For 10 crystals of space group Cm, the table gives the bulk modulus, band gap, Poisson's ratio and estimated Vickers hardness, all calculated in the unnamed plane-wave code at the r2SCAN level.

```
crystal       bulk modulus (GPa)  band gap (eV)  Poisson's ratio  estimated Vickers hardness (GPa)
B6PN5                     317.13           1.66           0.1361                             46.02
Al4GaInN6                 194.05           2.80           0.2626                             16.53
Al2B4Sb2AsP3              105.37           0.69           0.2003                             11.92
AlB2SbAsP                 101.86           0.57           0.2013                             11.47
Si10GeC                   101.68           0.17           0.2091                             11.08
Si7Ge4C                    94.62           0.00           0.2156                             10.03
Si6GeSn                    84.50           0.60           0.2160                              8.94
Al3In3SbAs4P               64.76           1.12           0.2723                              5.25
Al5Ga3Sb4As4               57.73           0.40           0.2496                              5.24
AlGaInSb3                  50.60           0.68           0.2571                              4.43
```

Here the ranking by estimated Vickers hardness matches the ranking by bulk modulus all the way through. At 317.13 GPa, the bulk modulus of B6PN5 is the highest bulk modulus here. The lowest bulk modulus is that of AlGaInSb3, at 50.60 GPa. The mean bulk modulus is 76.06 GPa across the 5 crystals that contain antimony, compared with 158.40 GPa across the others.